Calculated minimum direct gap and electronic permittivity are given for 13 crystals of space group I4_1/amd. The calculations were done with PBE in VASP.

| crystal | minimum direct gap (eV) | electronic relative permittivity |
|---|---|---|
| BaCu2O2 | 1.42 | 5.842 |
| CaCu2O2 | 1.59 | 6.410 |
| SrCu2O2 | 1.78 | 5.887 |
| TiCO4 | 2.17 | 6.220 |
| TaBO4 | 3.49 | 5.177 |
| HfTiO4 | 3.51 | 4.960 |
| YAsO4 | 3.68 | 3.595 |
| CsReO4 | 4.15 | 2.480 |
| CaWO4 | 4.40 | 3.212 |
| HfO2 | 4.68 | 4.080 |
| ScPO4 | 4.74 | 3.801 |
| ZrSiO4 | 4.81 | 4.161 |
| HfSiO4 | 5.67 | 3.926 |

At the top of the range in minimum direct gap stands HfSiO4, with 5.67 eV. At the bottom stands BaCu2O2, with 1.42 eV. On the whole, the minimum direct gap is smaller in crystals whose electronic permittivity is higher. The trend is not without exceptions. ZrSiO4 is an exception. Its electronic permittivity is higher than that of YAsO4 (4.161 against 3.595). Yet its minimum direct gap, 4.81 eV, is larger than that of YAsO4, 3.68 eV.